Listed below are 9 tungsten vacancies in crystals that contain molybdenum with their defect formation energy and outward shift of the neighbours, all calculated with PBEsol using the unnamed code.

```
crystal    crystal structure                                              defect  defect formation energy (eV)  mean outward shift of neighbours (Å)
W3MoSi8                 P2/m           W vacancy (site 1 of 2), cell of 23 atoms                          3.35                                −0.057
WMo                     C2/m  W vacancy (next to 2 Mo and 6 W), cell of 23 atoms                          3.39                                −0.019
Al2WMo5                P-4m2                         W vacancy, cell of 31 atoms                          3.43                                −0.007
ReW2MoS8                   –                  W vacancy, sheet, cell of 35 atoms                          3.84                                 0.012
TaWMo                   I4mm                         W vacancy, cell of 26 atoms                          4.14                                −0.022
WMoSe4                     –                  W vacancy, sheet, cell of 35 atoms                          5.87                                −0.052
NbW2Mo2C5               P3m1           W vacancy (site 2 of 2), cell of 39 atoms                          6.28                                 0.103
TaW2Mo2C5               P3m1           W vacancy (site 1 of 2), cell of 39 atoms                          6.37                                 0.102
WMoS4                      –                  W vacancy, sheet, cell of 35 atoms                          7.40                                 0.035
```

Of all entries, the W vacancy in WMoS4 has the highest defect formation energy (7.40 eV) and the W vacancy in W3MoSi8 the lowest defect formation energy (3.35 eV). A higher defect formation energy mostly goes with a larger outward shift of the neighbours in this table. The W vacancy in WMoSe4 and the W vacancy in Al2WMo5 are one exception to this tendency: the W vacancy in WMoSe4 has the higher defect formation energy (5.87 eV against 3.43 eV), yet its outward shift of the neighbours is smaller (−0.052 Å against −0.007 Å). All defects are neutral. Their energies refer to atoms exchanged with the pure elements.